**Crystals of space group P-4m2 that contain sulfur compared by maximum zone-centre phonon frequency without LO shift, density and lattice parameter a**

None of the numbers in this table were measured. They are the maximum zone-centre phonon frequency without LO shift, density and lattice parameter a of 12 crystals of space group P-4m2 that contain sulfur, computed with PET-OMAD-S in UPET 0.3.1.

\begin{tabular}{lrrr}
\hline
crystal & max. phonon at Γ, no LO shift (cm⁻¹) & density (g/cm³) & a (Å) \\
\hline
Pb2TeS & 184.5 & 5.989 & 4.885 \\
Hg2TeS & 208.2 & 7.815 & 4.382 \\
Cd2TeS & 236.5 & 5.466 & 4.351 \\
Zn2TeS & 265.7 & 5.159 & 4.045 \\
CdHgS2 & 276.6 & 6.259 & 4.144 \\
Cd3HgS4 & 281.7 & 5.557 & 4.132 \\
ZnPbS2 & 282.3 & 5.407 & 4.026 \\
ZnCd2HgS4 & 295.2 & 5.495 & 4.024 \\
Mg2SeS & 317.3 & 2.729 & 4.098 \\
MgHgS2 & 345.7 & 5.040 & 4.106 \\
ZrHfS4 & 373.3 & 5.526 & 4.346 \\
ZnBeS2 & 570.3 & 3.470 & 3.586 \\
\hline
\end{tabular}

The largest lattice parameter a belongs to Pb2TeS (4.885 Å), while ZnBeS2 has the smallest (3.586 Å). The lattice parameter a and the density are broadly linked, in that crystals with a larger lattice parameter a mostly show a higher density. The tendency does not hold everywhere. Compared with ZnCd2HgS4, MgHgS2 has a larger lattice parameter a (4.106 Å against 4.024 Å) but a lower density (5.040 g/cm³ against 5.495 g/cm³). The crystals Hg2TeS and ZrHfS4 have nearly the same lattice parameter a, 4.382 Å and 4.346 Å, yet their density differs clearly: 7.815 g/cm³ against 5.526 g/cm³.